### Results for crystals of three elements: densities of states near the Fermi level

Using the unnamed code at the HSE06 level, we obtain the densities of states near the Fermi level of 8 crystals of three elements, listed in the table. Before these calculations, we relax the crystal structures with r2SCAN. We take the mean atomic mass directly from the formula, not from the calculations.

```json
[
  {"crystal": "Ti3TaC4", "structure": "Pm-3m", "mean atomic mass (u)": 47, "DOS within 0.2 eV of the Fermi level (states/eV per atom)": 0.15},
  {"crystal": "AlGaCo2", "structure": "Heusler", "mean atomic mass (u)": 54, "DOS within 0.2 eV of the Fermi level (states/eV per atom)": 0.24},
  {"crystal": "CaCu2Ge2", "structure": "I4/mmm", "mean atomic mass (u)": 62, "DOS within 0.2 eV of the Fermi level (states/eV per atom)": 0.25},
  {"crystal": "HfCo2Si2", "structure": "I4/mmm", "mean atomic mass (u)": 71, "DOS within 0.2 eV of the Fermi level (states/eV per atom)": 0.28},
  {"crystal": "Ti5Ru4W", "structure": "P4/mmm", "mean atomic mass (u)": 83, "DOS within 0.2 eV of the Fermi level (states/eV per atom)": 0.31},
  {"crystal": "TaPdSi", "structure": "P-62m", "mean atomic mass (u)": 105, "DOS within 0.2 eV of the Fermi level (states/eV per atom)": 0.63},
  {"crystal": "MgTiPt2", "structure": "P4/mmm", "mean atomic mass (u)": 116, "DOS within 0.2 eV of the Fermi level (states/eV per atom)": 0.31},
  {"crystal": "In4AuPd", "structure": "P4/mmm", "mean atomic mass (u)": 127, "DOS within 0.2 eV of the Fermi level (states/eV per atom)": 0.29}
]
```

Crystals with a higher density of states near the Fermi level mostly have a higher mean atomic mass as well. TaPdSi departs from this tendency. Its density of states near the Fermi level is higher than that of In4AuPd (0.63 states/eV per atom against 0.29 states/eV per atom), but its mean atomic mass is lower (105 u against 127 u). TaPdSi has the highest density of states near the Fermi level in the table (0.63 states/eV per atom), and Ti3TaC4 has the lowest density of states near the Fermi level (0.15 states/eV per atom).